# A look at distance to the site's neighbours and change in volume per atom in point defects in crystals that contain sulfur

The table below lists the distance to the site's neighbours and change in volume per atom of 12 point defects in crystals that contain sulfur, all calculated with MACE-MPA-0+D3(BJ) in MACE 0.3.16.

| crystal | crystal structure | defect | mean distance to neighbours (Å) | change in volume (%) |
|---|---|---|---|---|
| ZnS | wurtzite | Rh-doped, cell of 36 atoms | 2.3199 | -0.01 |
| WMoS4 | Pmmn | 12.5% Al | 2.3753 | 0.28 |
| MgS | P6_3mc | Se-doped, cell of 48 atoms | 2.5379 | 0.72 |
| Cd3SeS2 | Imm2 | As-doped, cell of 30 atoms | 2.5705 | 1.03 |
| Mo4Te2Se3S3 | P3m1 | 25% Sb | 2.6235 | 4.27 |
| TiSn3Se4S4 | P3m1 | Zr-doped, cell of 48 atoms | 2.6288 | -0.63 |
| ZnHgTeS | Pmm2 | Sb-doped, cell of 32 atoms | 2.6536 | -0.70 |
| CdS | rock salt | 3.7% Lu | 2.6758 | 0.08 |
| Hf3Se5S | P3m1 | 20% As | 2.6856 | -2.88 |
| SnS2 | R-3m | Ca-doped, cell of 36 atoms | 2.7247 | -0.93 |
| Sb2Te2S | R3m | 12.5% As | 2.7360 | -1.17 |
| GaIn3Se3S | P3m1 | 16.7% Sn, −2% biaxial strain in the (0001) plane | 2.8112 | -1.40 |

By and large, the larger the distance to the site's neighbours, the smaller the change in volume per atom. Mo4Te2Se3S3 with 25% Sb and Rh-doped ZnS go against this tendency. Mo4Te2Se3S3 with 25% Sb has the larger distance to the site's neighbours (2.6235 Å against 2.3199 Å), yet its change in volume per atom is larger than that of Rh-doped ZnS: 4.27 % compared with -0.01 %.